Computed surface energy and mean nearest-neighbour distance across films with (001) faces

This table collects 7 films with (001) faces. Their surface energy and mean nearest-neighbour distance were calculated with SevenNet at the SevenNet-0+D3(BJ) level.

| crystal | crystal structure | film | surface energy (J/m²) | mean nearest-neighbour distance (Å) |
|---|---|---|---|---|
| CoSi(001) | P2_13 | 6.6 Å | 2.10 | 2.2915 |
| MgZnO2(001) | I4_1/amd | 8.6 Å | 1.12 | 2.1020 |
| MgO(001) | rock salt | 8.3 Å | 1.31 | 2.0951 |
| AgReO4(001) | I4_1/a | 11.6 Å | 0.39 | 1.8914 |
| GeO2(001) | rutile | 4.3 Å | 2.24 | 1.7910 |
| MgSiO3(001) | C2/m | 16.7 Å | 1.76 | 1.7005 |
| NaCO2(001) | P2_1/c | 15.6 Å | 1.51 | 1.5281 |

In this table, surface energy and mean nearest-neighbour distance do not appear to be related in any clear way. Of all entries, AgReO4(001) has the lowest surface energy and GeO2(001) the highest, at 0.39 J/m² and 2.24 J/m² respectively.